## Calculated heat capacity at 300 K and shear modulus for crystals of space group P4/mmm

This file covers 7 crystals of space group P4/mmm. Their heat capacity at 300 K and shear modulus are results of calculations with PET-OMAD-S in UPET 0.3.1, not measured values.

```
crystal	isobaric heat capacity at 300 K (J/(K·mol of atoms))	shear modulus (GPa)
CaPbSe2	25.05	26.1
Hf2CN	19.39	171.0
ZrNbC2	18.88	154.3
PdRu	24.24	127.7
Mg4SiGe	23.32	38.7
TaCo2Ru	23.39	133.1
CaPbF4	24.02	29.3
```

Of the crystals listed, CaPbSe2 has the highest heat capacity at 300 K (25.05 J/(K·mol of atoms)) and ZrNbC2 the lowest (18.88 J/(K·mol of atoms)). Across the table, the shear modulus mostly falls as the heat capacity at 300 K rises, though not in every case. The tendency does not hold for Hf2CN and ZrNbC2. Although the heat capacity at 300 K of Hf2CN is higher (19.39 J/(K·mol of atoms) compared with 18.88 J/(K·mol of atoms)), its shear modulus, 171.0 GPa, is higher than that of ZrNbC2, 154.3 GPa. Mg4SiGe and TaCo2Ru differ little in the heat capacity at 300 K, at 23.32 J/(K·mol of atoms) and 23.39 J/(K·mol of atoms), but their shear modulus, 38.7 GPa and 133.1 GPa, is distinctly different.